Computed outward shift of the neighbours and maximum shift of a host atom for a set of point defects in crystals that contain sulfur

This entry collects outward shift of the neighbours and maximum shift of a host atom for 7 point defects in crystals that contain sulfur. The values come from SevenNet-l3i5 calculations carried out in SevenNet.

```
crystal         crystal structure                                               defect  mean outward shift of neighbours (Å)  max. shift of a host atom (Å)
Mg2Cd3Se4S                   Imm2  Cd vacancy (next to 1 S and 3 Se), cell of 29 atoms                                -0.139                           0.23
Sr3Sc2Cu2S2O5              I4/mmm          Sr vacancy (12-fold site), cell of 27 atoms                                 0.080                           0.29
MgZn2S3                      P3m1           S vacancy (next to 4 Zn), cell of 23 atoms                                -0.213                           1.01
Pb5Se2S3                     R-3m           Pb vacancy (site 3 of 3), cell of 29 atoms                                 0.161                           0.16
CdS                      wurtzite                          S vacancy, cell of 35 atoms                                -0.301                           0.97
Hg2SeS                       P3m1                   Se-on-S antisite, cell of 36 atoms                                 0.086                           0.09
Mg3Zn3CdHg5S12               P31m           Hg vacancy (site 2 of 3), cell of 23 atoms                                -0.155                           0.30
```

- As a rule, though not always, a larger maximum shift of a host atom comes with a smaller outward shift of the neighbours.
- The Sr vacancy in Sr3Sc2Cu2S2O5 does not follow this pattern: its maximum shift of a host atom is larger than that of the Cd vacancy in Mg2Cd3Se4S (0.29 Å against 0.23 Å), yet its outward shift of the neighbours is larger (0.080 Å against -0.139 Å).
- In terms of maximum shift of a host atom, the S vacancy in MgZn2S3 comes top with 1.01 Å and the Se-on-S antisite in Hg2SeS bottom with 0.09 Å.
- Crystals that contain selenium, of which there are 3, have a mean maximum shift of a host atom of 0.16 Å. The rest average 0.64 Å.